Crystals of space group C2/m: calculated net spin moment per atom, volume per atom and formation energy

For 8 crystals of space group C2/m, the table reports the net spin moment per atom, volume per atom and formation energy. All entries come from PBE+U calculations that we run in VASP.

| crystal | net moment per atom (μB) | volume per atom (Å³) | formation energy (eV/atom) |
|---|---|---|---|
| Co2Ag2TeO6 | 0.00 | 14.47 | -1.18 |
| Ca2Ni9O13 | 0.58 | 10.11 | -1.47 |
| CoPb2As2O8 | 0.00 | 16.72 | -1.66 |
| Li2Mn3CoO8 | 0.71 | 10.09 | -1.97 |
| K2V2O3F2 | 0.00 | 18.81 | -2.54 |
| K2Nb4Ni2O13 | 0.19 | 14.20 | -2.63 |
| K2Nb4Mn2O13 | 0.00 | 15.07 | -2.79 |
| Ti8CrAg2O19 | 0.07 | 12.08 | -3.01 |

The net spin moment per atom and the volume per atom run in opposite directions: where the net spin moment per atom is larger, the volume per atom is usually smaller. One exception is K2Nb4Ni2O13: its net spin moment per atom is larger than that of Ti8CrAg2O19 (0.19 μB against 0.07 μB), yet its volume per atom is larger (14.20 Å³ against 12.08 Å³).